This table contains 12 crystals of space group I4/mmm with their density and elastic constant C12, calculated with MACE-MPA-0 in MACE. The mean atomic mass listed for each crystal follows directly from its formula.

| crystal | density (g/cm³) | mean atomic mass (u) | C12 (GPa) |
|---|---|---|---|
| YAgPt2O4 | 9.997 | 81.4 | 169.5 |
| ZrTa2N3 | 11.924 | 82.5 | 346.9 |
| Ca3Ru2O7 | 4.770 | 36.2 | 112.8 |
| YIn2BN4 | 6.337 | 48.2 | 79.3 |
| Nb3Pd4 | 10.039 | 100.6 | 196.9 |
| Sr4N2O | 4.288 | 56.4 | 17.9 |
| Zr3RuN4 | 7.718 | 53.8 | 150.4 |
| Ba3Ru2O7 | 6.742 | 60.5 | 80.0 |
| Sc3In2N5 | 5.950 | 43.5 | 65.7 |
| Ce2CoO4 | 7.206 | 57.6 | 51.6 |
| Sr3Ga2Se6 | 4.738 | 79.6 | 47.8 |
| Ni5Pd3 | 9.995 | 76.6 | 97.0 |

Elastic constant C12: maximum 346.9 GPa for ZrTa2N3, minimum 17.9 GPa for Sr4N2O. A higher elastic constant C12 mostly goes with a higher density. One exception: elastic constant C12 is 112.8 GPa for Ca3Ru2O7 and 51.6 GPa for Ce2CoO4, while density is 4.770 g/cm³ for Ca3Ru2O7 and 7.206 g/cm³ for Ce2CoO4, so the density of Ca3Ru2O7 is lower despite its higher elastic constant C12.